## Calculated maximum shift of a host atom and outward shift of the neighbours of silicon vacancies

UPET calculations with PET-OMAD-S gave the maximum shift of a host atom and outward shift of the neighbours of the 6 silicon vacancies in the table.

| crystal | crystal structure | defect | max. shift of a host atom (Å) | mean outward shift of neighbours (Å) |
|---|---|---|---|---|
| Si10GeSn | Cm | Si vacancy (site 8 of 10), cell of 35 atoms | 0.841 | −0.39 |
| NiSi | Pmmn | Si vacancy, cell of 31 atoms | 0.115 | −0.01 |
| LaPt2Si | R-3m | Si vacancy, cell of 31 atoms | 0.138 | 0.02 |
| WSiGe | C2/m | Si vacancy, cell of 35 atoms | 0.198 | −0.01 |
| TaSi3C4 | P3m1 | Si vacancy (site 2 of 3), cell of 31 atoms | 0.216 | 0.20 |
| Si3Ge | Cm | Si vacancy (site 7 of 9), cell of 23 atoms | 0.681 | 0.03 |

A plot of maximum shift of a host atom against outward shift of the neighbours for these crystals would show scatter rather than a trend. Mean maximum shift of a host atom: 0.573 Å for the 3 crystals that contain germanium, 0.156 Å for the remaining ones. No crystal in the table exceeds the Si vacancy in Si10GeSn in maximum shift of a host atom (0.841 Å), and none falls below the Si vacancy in NiSi (0.115 Å).